## Summary of maximum atomic spin moment and band gap in single layers

The table lists maximum atomic spin moment and band gap for 7 single layers, calculated with LAK in VASP 6.6.1. The geometries come from an earlier PBEsol relaxation.

| crystal | max. spin moment of an atom (μB) | band gap (eV) |
|---|---|---|
| MnBiSbS4 | 4.394 | 1.38 |
| MnBiSbSe4 | 4.374 | 1.08 |
| MnBiSbTe4 | 4.292 | 0.76 |
| FePS3 | 3.514 | 0.00 |
| AlFeP2S6 | 2.988 | 0.58 |
| NiICl | 1.479 | 1.12 |
| NiIBr | 1.454 | 1.37 |

With 4.394 μB, MnBiSbS4 tops the table in maximum atomic spin moment. At the bottom is NiIBr, with 1.454 μB. Here the band gap and the maximum atomic spin moment are not clearly related. Crystals that contain antimony (3 in all) average 4.353 μB in maximum atomic spin moment, against 2.359 μB for the remaining ones.